This section turns to 10 carbon vacancies, whose maximum shift of a host atom and defect formation energy were computed with SevenNet-0 as implemented in SevenNet 0.13.0 and are listed in the table that follows.

```
crystal,crystal structure,defect,max. shift of a host atom (Å),defect formation energy (eV)
Al2CO,P-6m2,"C vacancy, cell of 31 atoms",0.192,3.0
Ti2GeC,P6_3/mmc,"C vacancy, cell of 31 atoms",0.048,2.8
Zr3CN2,P-3m1,"C vacancy, cell of 23 atoms",0.059,1.9
TaNbC,P2/m,"C vacancy (next to 4 Nb and 2 Ta), cell of 23 atoms",0.042,1.7
ZrHf2CN2,I4/mmm,"C vacancy, cell of 29 atoms",0.085,1.6
Ta4C3,R3m,"C vacancy (site 1 of 3), cell of 27 atoms",0.059,1.0
Ta3WC2,P3m1,"C vacancy (next to 3 Ta and 3 W), cell of 23 atoms",0.044,0.9
Ti3W3C5,Cm,"C vacancy (site 2 of 3), cell of 32 atoms",0.079,0.7
GeC,zinc blende,"C vacancy, cell of 31 atoms",0.031,0.5
Ga3InC3,P-6m2,"C vacancy (5-fold site), cell of 27 atoms",0.213,-0.6
```

Of all the crystals listed, the C vacancy in Ga3InC3 shows the largest maximum shift of a host atom (0.213 Å), while the smallest maximum shift of a host atom belongs to the C vacancy in GeC (0.031 Å). No clear relation between the defect formation energy and the maximum shift of a host atom emerges from these results. Each defect is neutral, and its energy is calculated for atoms exchanged with the pure elements.